Computed mean nearest-neighbour distance and density of selected crystals that contain nickel

For 13 crystals that contain nickel, the mean nearest-neighbour distance and density were calculated with PET-OMat-S using UPET 0.3.1. The results are given in the table. The mean atomic mass is not a calculated result but follows directly from the chemical formula.

| crystal | structure | mean nearest-neighbour distance (Å) | mean atomic mass (u) | density (g/cm³) |
|---|---|---|---|---|
| NiAg2Sn | Pm | 2.72 | 98.3 | 9.4 |
| NiRh2Sn | Heusler | 2.68 | 95.8 | 10.7 |
| NiCu4Ag | Cm | 2.55 | 70.1 | 9.3 |
| ZnNiSe2 | R-3m | 2.54 | 70.5 | 6.7 |
| Al4CoNi2Ru | R-3m | 2.49 | 48.2 | 6.5 |
| CeNi2Si2 | I4/mmm | 2.48 | 62.7 | 6.7 |
| Fe3Ni | Fm-3m | 2.46 | 56.6 | 8.2 |
| Ga3Ni2 | P-3m1 | 2.44 | 65.3 | 7.7 |
| Y3AlNiS7 | P6_3 | 2.42 | 48.1 | 3.9 |
| MnNiAs | Pmm2 | 2.38 | 62.9 | 7.9 |
| Ni7IrSi6Ge2 | Pm | 2.32 | 57.3 | 7.4 |
| KMgNiIO6 | P312 | 2.05 | 34.5 | 3.6 |
| Ta2NiO6 | P4_2/mnm | 2.00 | 57.4 | 8.2 |

A higher mean atomic mass is mostly accompanied by a larger mean nearest-neighbour distance in this table. MnNiAs and Al4CoNi2Ru do not follow this trend. MnNiAs has the higher mean atomic mass (62.9 u against 48.2 u), but its mean nearest-neighbour distance is smaller (2.38 Å against 2.49 Å). NiAg2Sn has the largest mean nearest-neighbour distance of all entries, 2.72 Å, while Ta2NiO6 has the smallest mean nearest-neighbour distance, 2.00 Å.

The calculations give no information on the synthesizability of all of these crystals. Several exist only as computed structures.